# Calculated outward shift of the neighbours, maximum shift of a host atom and defect formation energy of germanium vacancies

The data set covers 9 germanium vacancies. Their outward shift of the neighbours, maximum shift of a host atom and defect formation energy are computed values, from SevenNet-l3i5+D3(BJ) calculations run in SevenNet 0.13.0.

| crystal | crystal structure | defect | mean outward shift of neighbours (Å) | max. shift of a host atom (Å) | defect formation energy (eV) |
|---|---|---|---|---|---|
| YNbGe2O8 | I-4 | Ge vacancy (site 2 of 2), cell of 23 atoms | 0.129 | 0.41 | 10.62 |
| HfSiGe4N8 | C2/m | Ge vacancy (6-fold site), cell of 27 atoms | 0.332 | 0.73 | 5.52 |
| Si2GeO6 | C2 | Ge vacancy, cell of 35 atoms | -0.052 | 0.17 | 12.28 |
| TiPtGe | I-4m2 | Ge vacancy, +0.8% biaxial strain in the (001) plane, cell of 23 atoms | 0.021 | 0.07 | 2.77 |
| Mg2GeSnN4 | Pc | Ge vacancy, cell of 31 atoms | 0.084 | 0.18 | 9.84 |
| GeO2 | P4_2/mnm | Ge vacancy, cell of 47 atoms | 0.072 | 0.10 | 7.03 |
| Si2GeN4 | P2_1/m | Ge vacancy, cell of 27 atoms | 0.115 | 0.25 | 8.96 |
| GeSnO4 | P2/c | Ge vacancy, cell of 23 atoms | 0.126 | 0.28 | 11.77 |
| Ge3N4 | I-43d | Ge vacancy, cell of 27 atoms | 0.009 | 0.05 | 8.31 |

In most cases, the entries with a larger maximum shift of a host atom are also those with a larger outward shift of the neighbours. The Ge vacancy in Si2GeO6 and the Ge vacancy in TiPtGe go against this tendency. The maximum shift of a host atom of the Ge vacancy in Si2GeO6 is larger (0.17 Å compared with 0.07 Å), but its outward shift of the neighbours, at -0.052 Å, is smaller than the 0.021 Å of the Ge vacancy in TiPtGe. Across the set, outward shift of the neighbours ranges from -0.052 Å for the Ge vacancy in Si2GeO6 to 0.332 Å for the Ge vacancy in HfSiGe4N8. Every defect in this data set is neutral, and the energies assume that atoms are exchanged with the pure elements.